Crystals of space group I-43m that contain selenium: density and mean nearest-neighbour distance

Using UPET at the PET-OMat-S level, we calculated the density and mean nearest-neighbour distance of 8 crystals of space group I-43m that contain selenium. The values are listed below. No calculation was needed for the mean atomic mass, which is obtained from the formula.

\begin{tabular}{lrrr}
\hline
crystal & density (g/cm³) & mean atomic mass (u) & mean nearest-neighbour distance (Å) \\
\hline
Na3PSe4 & 3.4 & 52 & 2.53 \\
Na3NbSe4 & 3.7 & 60 & 2.68 \\
Na3SbSe4 & 3.9 & 63 & 2.74 \\
Na3TaSe4 & 4.4 & 71 & 2.67 \\
VTl3Se4 & 6.6 & 122 & 2.65 \\
Tl3AsSe4 & 6.4 & 125 & 2.71 \\
NbTl3Se4 & 6.5 & 128 & 2.75 \\
TaTl3Se4 & 7.0 & 139 & 2.75 \\
\hline
\end{tabular}

The density ranges from 3.4 g/cm³ for Na3PSe4 to 7.0 g/cm³ for TaTl3Se4. There is a general tendency for the mean atomic mass to rise with the density: a higher density mostly goes with a higher mean atomic mass. VTl3Se4 and Tl3AsSe4 go against this tendency. The density is higher for VTl3Se4 (6.6 g/cm³) than for Tl3AsSe4 (6.4 g/cm³), whereas the mean atomic mass of VTl3Se4, 122 u, is lower than that of Tl3AsSe4, 125 u. The density does not change in one direction along the series VTl3Se4 6.6 g/cm³, NbTl3Se4 6.5 g/cm³, TaTl3Se4 7.0 g/cm³, even though only one element is replaced down its group. The 4 crystals that contain sodium have a mean density of 3.9 g/cm³, compared with 6.6 g/cm³ for the others.